**Formation energy and density of states near the Fermi level for a set of crystals that contain oxygen**

For 20 crystals that contain oxygen, the formation energy and density of states near the Fermi level were calculated with the unnamed code at the r2SCAN level and are given in the table.

```
crystal              structure  formation energy (eV/atom)  DOS within 0.2 eV of the Fermi level (states/eV per atom)
AlGaCu2Se2O2                C2                       -1.07                                                       0.03
In2CdSnO6                P-6m2                       -1.49                                                       0.08
SrPbO3        cubic perovskite                       -1.81                                                       0.12
Ba2NbFeO6               P4/mmm                       -2.82                                                       0.14
In2CO                     P3m1                       -0.23                                                       0.18
Ba2FeMoO6                Fm-3m                       -2.58                                                       0.18
InWO4                     Cmmm                       -1.99                                                       0.18
NaWO3         cubic perovskite                       -2.28                                                       0.20
K2IrMoO6                P4/mmm                       -1.70                                                       0.24
BiVO4                   P4/mmm                       -1.56                                                       0.27
YWO4                      Cmmm                       -2.82                                                       0.40
CdNiO2                    P3m1                       -0.90                                                       0.42
SrSc2NbO6                  R32                       -3.14                                                       0.46
CuAuO2                    R-3m                       -0.05                                                       0.46
Ti3NO2                   P-3m1                       -2.38                                                       0.53
BaNaZr2O6               P4/mmm                       -3.06                                                       0.57
Sc3GaO                   Pm-3m                       -1.66                                                       0.59
ZrNbO4                  P4/mmm                       -3.10                                                       0.75
Ba3GaO                   Pm-3m                       -1.29                                                       0.94
Sc3CuO                   Pm-3m                       -1.39                                                       0.97
```

The density of states near the Fermi level ranges from 0.03 states/eV per atom for AlGaCu2Se2O2 to 0.97 states/eV per atom for Sc3CuO. A clear trend of the formation energy with the density of states near the Fermi level is not found for these crystals. It should be kept in mind that these calculations do not establish whether each crystal can be made, and some are known only on paper.